### Crystals of the CsCl type: mean nearest-neighbour distance and Fermi velocity

For this exercise I calculated the mean nearest-neighbour distance and Fermi velocity of 20 crystals of the CsCl type with WC, running GPAW, and collected the results in the table below. The formula alone fixes the mean atomic mass, so this column does not depend on the calculations.

```
crystal  mean atomic mass (u)  mean nearest-neighbour distance (Å)  mean Fermi velocity (×10⁵ m/s)
ZnIn                     90.1                                 2.97                           15.40
ZnAg                     86.6                                 2.70                           14.65
MgIn                     69.6                                 3.09                           14.40
MgAg                     66.1                                 2.85                           12.67
LiHg                    103.8                                 2.85                           12.06
LuAu                    186.0                                 3.02                            7.28
NbPt                    144.0                                 2.79                            4.49
TaPt                    188.0                                 2.79                            4.48
LaMg                     81.6                                 3.39                            3.74
HfCo                    118.7                                 2.71                            3.65
LuMg                     99.6                                 3.18                            3.61
TiRh                     75.4                                 2.67                            3.54
VPt                     123.0                                 2.68                            3.01
YMg                      56.6                                 3.25                            2.86
FePd                     81.1                                 2.61                            2.83
CoPt                    127.0                                 2.58                            2.39
CoSn                     88.8                                 2.69                            2.37
AgF                      63.4                                 2.56                            1.94
CdO                      64.2                                 2.50                            1.59
ZnO                      40.7                                 2.29                            1.47
```

The largest mean nearest-neighbour distance in the table belongs to LaMg (3.39 Å), the smallest to ZnO (2.29 Å). As a rule, where the Fermi velocity is higher, the mean nearest-neighbour distance is larger too. Among the exceptions I count ZnAg and YMg. Here the crystal with the higher Fermi velocity, ZnAg (14.65 ×10⁵ m/s against 2.86 ×10⁵ m/s), has the smaller mean nearest-neighbour distance (2.70 Å against 3.25 Å).